Calculations with PBEsol in FLEUR MaX-R8.1 gave the maximum atomic spin moments of the 8 crystals that contain platinum listed here. The geometries had been relaxed with a different method, PBE, prior to these calculations. Mean atomic masses were taken from the formulas and did not come from the calculations.

| crystal | structure | mean atomic mass (u) | max. spin moment of an atom (μB) |
|---|---|---|---|
| FeNi8Pt7 | Fmmm | 118 | 3.1 |
| MnNiPdPt | Pmmm | 104 | 3.6 |
| Fe2PdPt | P4/mmm | 103 | 3.0 |
| AlCoPt | P3m1 | 94 | 0.9 |
| Fe3Pt | P2/m | 91 | 2.8 |
| Mn5Co3Pt2 | P4/mmm | 84 | 3.7 |
| Mn6Ni5Pt | P2/m | 68 | 3.5 |
| Mn2CoNi12Pt | I4/mmm | 67 | 3.3 |

The calculated maximum atomic spin moment was largest for Mn5Co3Pt2 (3.7 μB) and smallest for AlCoPt (0.9 μB). In these results, mean atomic mass and maximum atomic spin moment did not appear to be related in any clear way.